Here we give the minimum direct gap and ionisation energy for 9 films that contain selenium. These are calculated values, obtained with rVV10 in VASP. The structures were not relaxed with the method used for these calculations. They come from an earlier relaxation with PBE.

```
crystal           crystal structure                     film  minimum direct gap (eV)  ionisation energy (eV)
PbSe(110)                 rock salt                    4.4 Å                     1.58                     4.9
Cd2SeS(10-10)                     –    8 Å, S at the surface                     1.32                     6.1
CdSe(10-10)                       –   8 Å, Se at the surface                     1.16                     5.8
LaCuSeO(100)                 P4/nmm                    6.1 Å                     0.86                     3.5
Cd2TeSe(10-10)                    –   8 Å, Te at the surface                     0.82                     5.2
Sc2GeTe3Se(010)                Imm2                    8.8 Å                     0.74                     4.7
Sc2GeTe2Se2(100)               Imm2                    8.6 Å                     0.58                     4.7
Lu2Sc2SeO5(001)                   –  12 Å, Se at the surface                     0.47                     5.0
In2SeS2(100)                     C2                   14.8 Å                     0.43                     6.0
```

The minimum direct gap and the ionisation energy appear to vary independently here. If we split the table into crystals that contain scandium and those that do not, the 3 in the first group have a mean minimum direct gap of 0.60 eV and the rest a mean of 1.03 eV.